This table covers 8 crystals of space group I4_1/a that contain oxygen. For each crystal it gives the band gap, lattice parameter a and formation energy. The values come from calculations with WC, run in SIESTA.

\begin{tabular}{lrrr}
\hline
crystal & band gap (eV) & a (Å) & formation energy (eV/atom) \\
\hline
BaMoO4 & 3.86 & 5.56 & -2.751 \\
WPbO4 & 3.08 & 5.48 & -1.966 \\
LaAsO4 & 3.66 & 5.19 & -2.310 \\
BiAsO4 & 2.52 & 5.13 & -1.215 \\
SbAsO4 & 1.80 & 5.07 & -1.104 \\
ZrTiO4 & 3.10 & 4.96 & -3.399 \\
TiSnO4 & 1.88 & 4.95 & -2.303 \\
InAsO4 & 1.00 & 4.88 & -1.304 \\
\hline
\end{tabular}

The table shows a tendency. The lattice parameter a mostly grows with the band gap. Compare ZrTiO4 with BiAsO4. The band gap is larger for ZrTiO4 (3.10 eV against 2.52 eV). The lattice parameter a is smaller for ZrTiO4 (4.96 Å against 5.13 Å). This runs against the tendency. The largest lattice parameter a belongs to BaMoO4. The smallest lattice parameter a belongs to InAsO4.